**Crystals that contain aluminium compared by minimum direct gap and mean nearest-neighbour distance**

Using VASP 6.6.1 at the PBE level, we computed the minimum direct gap and mean nearest-neighbour distance of 9 crystals that contain aluminium. The table collects these results. Unlike the other values, the mean atomic mass needs no calculation beyond the formula.

```
crystal     structure  minimum direct gap (eV)  mean nearest-neighbour distance (Å)  mean atomic mass (u)
Al3BiO6            R3                     2.81                                 1.94                  38.6
LuAlO3           R-3c                     5.06                                 1.95                  50.0
Al6Sb3As2P       P31m                     0.23                                 2.50                  59.0
Al2CdTe4          I-4                     1.62                                 2.69                  96.7
Al6BAs6P         Imm2                     0.97                                 2.40                  46.7
Al5InAs6           Cm                     1.20                                 2.49                  58.3
Al3SbP2          Imm2                     0.75                                 2.43                  44.1
LuSc2AlN4       I-4m2                     0.29                                 2.18                  43.5
Al2In5N7         R-3m                     0.53                                 2.25                  51.9
```

Of the crystals in the table, Al2CdTe4 has the largest mean nearest-neighbour distance, 2.69 Å, and Al3BiO6 has the smallest, 1.94 Å. Crystals with a higher mean atomic mass mostly have a larger mean nearest-neighbour distance as well, although this is a tendency rather than a strict rule. A counterexample is found in LuAlO3 and Al3SbP2: 50.0 u against 44.1 u in mean atomic mass, so LuAlO3 has the higher mean atomic mass, but 1.95 Å against 2.43 Å in mean nearest-neighbour distance, so its mean nearest-neighbour distance is smaller.